# Maximum atomic spin moment, change in volume per atom and maximum gap near the Fermi level of point defects in crystals that contain silicon

The values in the table are computed ones: the maximum atomic spin moment, change in volume per atom and maximum gap near the Fermi level of 9 point defects in crystals that contain silicon, from PBEsol runs in the unnamed plane-wave code.

```
crystal    crystal structure                      defect  max. spin moment of an atom (μB)  change in volume (%)  max. gap near the Fermi level (eV)
HfSiO4              I4_1/amd  Ba-doped, cell of 48 atoms                              0.16                  4.13                                4.81
Si3N4                  I-43d                    4.17% Al                              0.05                  0.75                                3.90
Si2CO6                    C2                    12.5% Sb                              0.17                  5.30                                3.71
SiO2                    C2/c                    8.33% Br                              0.14                 14.73                                2.62
MgSiN2                Pna2_1   V-doped, cell of 32 atoms                              0.75                  1.63                                2.49
ScInSi2O7                 C2  Pb-doped, cell of 44 atoms                              0.15                  1.38                                2.38
SiGeO4                  Cmmm   N-doped, cell of 24 atoms                              0.53                  0.98                                2.28
Mg2SiO4                P-3m1  Sb-doped, cell of 42 atoms                              0.23                  2.99                                2.28
Ni2SiO4               spinel   P-doped, cell of 56 atoms                              1.56                  0.17                                0.61
```

P-doped Ni2SiO4 has the largest maximum atomic spin moment in the table, at 1.56 μB, and Si3N4 with 4.17% Al has the smallest maximum atomic spin moment, at 0.05 μB. Crystals with a larger maximum gap near the Fermi level tend to have a smaller maximum atomic spin moment, though this is not a strict rule. The tendency does not hold for Ba-doped HfSiO4 and SiO2 with 8.33% Br. The maximum gap near the Fermi level of Ba-doped HfSiO4 is larger, 4.81 eV compared with 2.62 eV, but its maximum atomic spin moment, 0.16 μB, is larger than that of SiO2 with 8.33% Br, 0.14 μB.